**Crystals of space group Pmm2 that contain sulfur and their volume per atom and density**

We calculated volume per atom and density for 9 crystals of space group Pmm2 that contain sulfur with LDA, using CP2K 2026.2, and put the results in the table below. The mean atomic mass is fixed by the formula alone and isn't an output of the calculations. The calculations say nothing about whether each of these crystals can be made, and some of them exist only on paper.

| crystal | mean atomic mass (u) | volume per atom (Å³) | density (g/cm³) |
|---|---|---|---|
| HgPbSeS | 129.7 | 30.48 | 7.066 |
| Cd6Te2SeS3 | 92.1 | 27.75 | 5.509 |
| Zn3HgTe3S | 101.4 | 26.52 | 6.351 |
| Hg4SeS3 | 122.2 | 25.58 | 7.931 |
| PbSnS2 | 97.5 | 23.95 | 6.762 |
| Ti2GaTlS6 | 56.2 | 21.75 | 4.292 |
| CrGaS2Br2 | 57.6 | 21.58 | 4.433 |
| VCuSeS | 56.4 | 18.95 | 4.940 |
| TiSiS2 | 35.0 | 16.18 | 3.594 |

There's a general trend here: the higher the mean atomic mass, the larger the volume per atom, more or less. It doesn't hold for Hg4SeS3 compared with Cd6Te2SeS3. Its mean atomic mass is higher (122.2 u against 92.1 u), yet its volume per atom, at 25.58 Å³, is smaller than that of Cd6Te2SeS3, at 27.75 Å³. If you split off the 3 crystals that contain mercury, their average volume per atom is 27.53 Å³, compared with 21.69 Å³ for the others. The range of volume per atom runs from 16.18 Å³ for TiSiS2 up to 30.48 Å³ for HgPbSeS.